### Zinc vacancies in crystals that contain sulfur: maximum gap near the Fermi level and defect formation energy

I ran PBE calculations in CP2K for 8 zinc vacancies in crystals that contain sulfur. The table gives the resulting maximum gap near the Fermi level and defect formation energy for each of them.

| crystal | crystal structure | defect | max. gap near the Fermi level (eV) | defect formation energy (eV) |
|---|---|---|---|---|
| ZnS | R3m | Zn vacancy (site 5 of 5), cell of 29 atoms | 1.9 | 4.1 |
| Zn4SeS3 | P3m1 | Zn vacancy (site 2 of 4), cell of 31 atoms | 1.7 | 3.6 |
| Zn2SeS | P3m1 | Zn vacancy (next to 1 S and 3 Se), −3% biaxial strain in the (0001) plane, cell of 35 atoms | 1.4 | 2.6 |
| ZnCdSeS | Pmm2 | Zn vacancy, cell of 31 atoms | 1.1 | 3.6 |
| Zn2Cd3SeS4 | R3m | Zn vacancy (next to 3 S and 1 Se), cell of 29 atoms | 1.0 | 3.5 |
| ZnCd2Se2S | Imm2 | Zn vacancy, cell of 29 atoms | 0.9 | 3.5 |
| Zn4Cd4Te7S | Cm | Zn vacancy (site 2 of 4), cell of 31 atoms | 0.9 | 2.1 |
| ZnCo2S4 | spinel | Zn vacancy, cell of 27 atoms | 0.4 | 2.1 |

On the whole, defect formation energy rises with maximum gap near the Fermi level in this table, though not in every case. Among the exceptions I count the Zn vacancy in Zn2SeS and the Zn vacancy in Zn2Cd3SeS4. Here the crystal with the larger maximum gap near the Fermi level, the Zn vacancy in Zn2SeS (1.4 eV against 1.0 eV), has the lower defect formation energy (2.6 eV against 3.5 eV). Of all entries, the Zn vacancy in ZnS has the largest maximum gap near the Fermi level, at 1.9 eV, and the Zn vacancy in ZnCo2S4 the smallest, at 0.4 eV. The defect energies are for neutral defects, with atoms exchanged with the pure elements.